Listed here are 10 crystals of the CdI2 type with their mean nearest-neighbour distance, lattice parameter c, density and density of states near the Fermi level. The values were calculated with WC, using Quantum ESPRESSO.

```
crystal  mean nearest-neighbour distance (Å)  c (Å)  density (g/cm³)  DOS within 0.2 eV of the Fermi level (states/eV per atom)
PdTe2                                  2.717   5.07              8.3                                                        0.5
PtTe2                                  2.713   5.11             10.2                                                        0.4
NiTe2                                  2.582   5.15              7.9                                                        0.5
BaSi2                                  2.704   5.22              4.3                                                        0.4
IrTe2                                  2.668   5.33             10.3                                                        0.6
SnTe2                                  3.033   5.67              6.9                                                        0.5
CoNi2                                  2.445   6.02              9.4                                                        1.2
FeNi2                                  2.469   6.07              9.0                                                        0.9
Ni2Pd                                  2.478   6.17             10.2                                                        1.7
Ni2Pt                                  2.488   6.18             14.0                                                        1.6
```

On the whole, the density of states near the Fermi level is higher where the lattice parameter c is larger. One exception is BaSi2: its lattice parameter c of 5.22 Å is larger than the 5.07 Å of PdTe2, but its density of states near the Fermi level, 0.4 states/eV per atom, is lower than that of PdTe2, 0.5 states/eV per atom. For NiTe2 5.15 Å, PdTe2 5.07 Å, PtTe2 5.11 Å, where one element moves down its group, the lattice parameter c shows no consistent trend.